Computed values of volume per atom and band gap for crystals of space group R-3 that contain oxygen

Calculations with PBEsol in Quantum ESPRESSO yield the volume per atom and band gap of 8 crystals of space group R-3 that contain oxygen, which the table collects. Mean atomic masses are given by the formula of each crystal and are not calculated results.

```json
[
  {"crystal": "TiCoO3", "volume per atom (Å³)": 9.921, "mean atomic mass (u)": 31, "band gap (eV)": 0.00},
  {"crystal": "Li2NbSbO6", "volume per atom (Å³)": 10.535, "mean atomic mass (u)": 32, "band gap (eV)": 2.81},
  {"crystal": "AlRuBi2O6", "volume per atom (Å³)": 11.464, "mean atomic mass (u)": 64, "band gap (eV)": 0.00},
  {"crystal": "Na2TaOsO6", "volume per atom (Å³)": 11.573, "mean atomic mass (u)": 51, "band gap (eV)": 0.00},
  {"crystal": "La2GaInO6", "volume per atom (Å³)": 12.777, "mean atomic mass (u)": 56, "band gap (eV)": 3.37},
  {"crystal": "La4Zr3O12", "volume per atom (Å³)": 13.520, "mean atomic mass (u)": 54, "band gap (eV)": 3.96},
  {"crystal": "LaYAl2O6", "volume per atom (Å³)": 10.464, "mean atomic mass (u)": 38, "band gap (eV)": 4.59},
  {"crystal": "Hf3GeO8", "volume per atom (Å³)": 10.571, "mean atomic mass (u)": 61, "band gap (eV)": 3.57}
]
```

No tendency connects the band gap with the volume per atom among these crystals. Band gaps calculated with PBEsol are usually smaller than measured ones.